Results for tin vacancies: maximum gap near the Fermi level and maximum shift of a host atom

Here we have 12 tin vacancies. Their maximum gap near the Fermi level and maximum shift of a host atom were computed with rVV10, using the unnamed plane-wave code.

```
crystal     crystal structure                                                                 defect  max. gap near the Fermi level (eV)  max. shift of a host atom (Å)
MgGeSn2O4                  Pm                             Sn vacancy (site 1 of 2), cell of 31 atoms                                0.51                           2.18
SnO                    Pmn2_1  Sn vacancy, +2.4% biaxial strain in the (010) plane, cell of 31 atoms                                1.63                           0.63
SnPS3                      Pc                             Sn vacancy (9-fold site), cell of 39 atoms                                1.91                           0.58
GeSnSe2                Pmn2_1                                           Sn vacancy, cell of 31 atoms                                0.30                           0.58
CdSn5S6                    Pm                             Sn vacancy (site 4 of 5), cell of 23 atoms                                0.25                           0.50
GeSnO4                  P-3m1                                           Sn vacancy, cell of 23 atoms                                0.41                           0.47
Ge3SnSe2S2                 Pm                                           Sn vacancy, cell of 31 atoms                                0.78                           0.39
Ge3SnTeSe3                 Pm                                           Sn vacancy, cell of 31 atoms                                0.38                           0.31
Sn2O3                    C2/m                             Sn vacancy (3-fold site), cell of 29 atoms                                0.92                           0.24
Ge3SnSe3S                  Pm                                           Sn vacancy, cell of 31 atoms                                0.86                           0.22
GeSnO2                 P4/nmm                                           Sn vacancy, cell of 31 atoms                                1.34                           0.19
SnBiSbTe4                R-3m                                           Sn vacancy, cell of 41 atoms                                0.37                           0.17
```

For these crystals, the maximum gap near the Fermi level does not follow the maximum shift of a host atom in any consistent way. The maximum shift of a host atom runs from 0.17 Å for the Sn vacancy in SnBiSbTe4 up to 2.18 Å for the Sn vacancy in MgGeSn2O4.